The table below lists the bulk modulus and lattice parameter b of 9 crystals of space group P-1, calculated with PBEsol in the unnamed plane-wave code.

| crystal | bulk modulus (GPa) | b (Å) |
|---|---|---|
| RbAuI2Br | 13 | 7.61 |
| RbAuIBr2 | 14 | 7.64 |
| Na4CuPdF8 | 40 | 5.80 |
| ZrHfPb4 | 81 | 6.12 |
| Al2SiO5 | 179 | 7.14 |
| YSc2In2N5 | 186 | 6.59 |
| SiGeSn2O8 | 213 | 5.37 |
| ZrSiGeSnO8 | 218 | 5.39 |
| SiGe2SnO8 | 232 | 5.30 |

There is a clear tendency in the table. Crystals whose bulk modulus is higher usually have a lattice parameter b that is smaller. One pair that goes against it is Al2SiO5 (bulk modulus 179 GPa, lattice parameter b 7.14 Å) and Na4CuPdF8 (bulk modulus 40 GPa, lattice parameter b 5.80 Å). Al2SiO5 has the higher bulk modulus, yet its lattice parameter b is larger. Averaged over the 4 crystals that contain silicon, the bulk modulus is 210 GPa. The remaining crystals average 67 GPa.